The table lists the volume per atom, formation energy, minimum direct gap and density of 7 crystals that contain niobium, calculated with r2SCAN in VASP 6.6.1.

```
crystal     structure  volume per atom (Å³)  formation energy (eV/atom)  minimum direct gap (eV)  density (g/cm³)
BaNaHfNbO6      F-43m                  13.4                     -3.2564                    2.930              6.5
Na2TaNbO6        P4mm                  12.4                     -2.8392                    3.010              5.6
NbInPb2O6      P4/mmm                  13.9                     -1.9675                    2.066              8.6
K3TaNb2O9          Cm                  13.1                     -2.7828                    2.789              5.3
Zr2NbAlO8         I-4                  10.7                     -3.4434                    3.621              5.6
Ba2NbInO6      P4/mmm                  14.5                     -2.8862                    1.785              6.6
NbGaO4         P2_1/c                  10.0                     -2.4088                    2.705              6.3
```

There is a general trend in the table. When the minimum direct gap is larger, the density is in most cases lower. An exception can be seen in Na2TaNbO6 and K3TaNb2O9. With a minimum direct gap of 3.010 eV against 2.789 eV, Na2TaNbO6 has the larger minimum direct gap, and still its density is higher: 5.6 g/cm³ against 5.3 g/cm³ for K3TaNb2O9. The highest density belongs to NbInPb2O6, at 8.6 g/cm³. The lowest density belongs to K3TaNb2O9, at 5.3 g/cm³. Some of these crystals exist only on paper, and calculations like these do not show which of them can be made.